Using GPAW, the volume per atom and density of 11 crystals of space group P4/nmm were calculated with PBEsol. The results are tabulated below. The mean atomic mass was obtained from the formula, not from the calculations. Some of these crystals exist only on paper, and whether all of them can be made is not shown by calculations of this kind.

\begin{tabular}{lrrr}
\hline
crystal & volume per atom (Å³) & density (g/cm³) & mean atomic mass (u) \\
\hline
ZnPbPF & 17.728 & 7.6 & 80.64 \\
HfNbC2 & 11.606 & 10.6 & 73.85 \\
BaMg2Pb2 & 29.764 & 6.7 & 120.07 \\
IrOsGe & 15.102 & 16.7 & 151.69 \\
ZrTiC2 & 11.402 & 5.9 & 40.78 \\
TiCd & 18.064 & 7.4 & 80.14 \\
ZrPbS & 21.293 & 8.6 & 110.16 \\
AgBiTeO & 20.488 & 9.3 & 115.11 \\
NaAlGa & 21.407 & 3.1 & 39.90 \\
ZrCuPb2 & 21.044 & 11.2 & 142.29 \\
SrAgSF & 18.205 & 5.6 & 61.64 \\
\hline
\end{tabular}

Where the density is higher, the mean atomic mass is usually higher too. An exception is seen for HfNbC2 and BaMg2Pb2: HfNbC2 has the higher density of the two (10.6 g/cm³ against 6.7 g/cm³), yet its mean atomic mass is lower (73.85 u against 120.07 u).

Density is mean atomic mass divided by volume per atom. For BaMg2Pb2, the volume per atom is 29.764 Å³, against 11.606 Å³ for HfNbC2, and this difference outweighs the heavier atoms of BaMg2Pb2. BaMg2Pb2 is therefore the less dense. Of the listed crystals, IrOsGe has the highest density, at 16.7 g/cm³, and NaAlGa the lowest, at 3.1 g/cm³.